For 6 films that contain potassium, we collect here the minimum direct gap, mean nearest-neighbour distance and ionisation energy as calculated with PBE+D3(BJ) using SIESTA.

```
crystal	crystal structure	film	minimum direct gap (eV)	mean nearest-neighbour distance (Å)	ionisation energy (eV)
K5Sr2As3(100)	I4/mmm	10.8 Å	0.3	3.252	1.771
K3BrCl2(001)	Immm	6.9 Å	4.2	3.174	4.990
Rb2KCl3(110)	–	8 Å, Rb at the surface	4.7	3.309	5.015
KCl(110)	–	8 Å, K at the surface	4.5	3.247	5.280
KCaCO3F(11-20)	P-6m2	7.6 Å	4.2	1.785	5.522
KNa2Cl3(110)	–	8 Å, Na at the surface	3.5	3.064	5.845
```

The mean nearest-neighbour distance spans from 1.785 Å for KCaCO3F(11-20) up to 3.309 Å for Rb2KCl3(110). The mean nearest-neighbour distance and the ionisation energy tend to run counter to each other, with a larger mean nearest-neighbour distance generally accompanied by a lower ionisation energy. Still, there are departures from the trend, such as Rb2KCl3(110) and K5Sr2As3(100). Here Rb2KCl3(110) has the larger mean nearest-neighbour distance, at 3.309 Å against 3.252 Å, while its ionisation energy is higher, at 5.015 eV against 1.771 eV. A close match in mean nearest-neighbour distance does not guarantee a similar ionisation energy. For K5Sr2As3(100) and Rb2KCl3(110), the mean nearest-neighbour distance is 3.252 Å and 3.309 Å, while the ionisation energy is 1.771 eV and 5.015 eV.